### Results for crystals of two elements, Poisson's ratio, volume per atom and Debye temperature

Below are the Poisson's ratio, volume per atom and Debye temperature for 9 crystals of two elements, calculated with PBE as implemented in CP2K.

\begin{tabular}{lrrrr}
\hline
crystal & structure & Poisson's ratio & volume per atom (Å³) & elastic Debye temperature (K) \\
\hline
WSe3 & P6/mmm & 0.281 & 32.9 & 243.4 \\
SrSi2 & P4\_332 & 0.277 & 23.4 & 352.4 \\
InBi & wurtzite & 0.308 & 40.4 & 138.5 \\
Ge3C & Pmn2\_1 & 0.191 & 17.7 & 449.8 \\
TiAl2 & fluorite & 0.452 & 20.0 & 198.5 \\
Cd3Pd & Cu3Au type & 0.368 & 19.4 & 197.4 \\
TaSi2 & P6\_222 & 0.192 & 14.7 & 536.7 \\
Al3Ir & P-6m2 & 0.366 & 15.5 & 286.4 \\
SiC & wurtzite & 0.155 & 10.5 & 1159.3 \\
\hline
\end{tabular}

Looking at the volume per atom, the extremes are InBi at 40.4 Å³ and SiC at 10.5 Å³. As a rough rule in this table, the volume per atom is smaller for crystals whose Debye temperature is higher, although not every pair follows it. The trend breaks for WSe3 relative to Cd3Pd, where a higher Debye temperature (243.4 K rather than 197.4 K) comes with a volume per atom that is larger, namely 32.9 Å³ rather than 19.4 Å³. Splitting the table, the 3 crystals that contain silicon come to a mean volume per atom of 16.2 Å³, and the others to 24.3 Å³.